**Calculated surface energy and mean nearest-neighbour distance for films with (101) faces that contain oxygen**

The table lists the surface energy and mean nearest-neighbour distance of 6 films with (101) faces that contain oxygen, calculated with rigid-ion Morse in LAMMPS 22 Jul 2025.

| crystal | crystal structure | film | surface energy (J/m²) | mean nearest-neighbour distance (Å) |
|---|---|---|---|---|
| Ba3Sc2O6(101) | I4/mmm | 8.1 Å | 0.9 | 2.2409 |
| Sr3Al2O6(101) | I4/mmm | 7.4 Å | 1.0 | 2.0129 |
| SnO2(101) | rutile | 5.3 Å | 2.0 | 1.9782 |
| GeO2(101) | rutile | 9.6 Å | 2.1 | 1.8277 |
| ZrGeO4(101) | I4_1/a | 13.3 Å | 2.2 | 1.8015 |
| ZrSiO4(101) | I4_1/a | 12.9 Å | 2.3 | 1.7089 |

Ranking the crystals by surface energy and by mean nearest-neighbour distance gave opposite sequences, without exception. The extremes of the mean nearest-neighbour distance were 2.2409 Å for Ba3Sc2O6(101) and 1.7089 Å for ZrSiO4(101).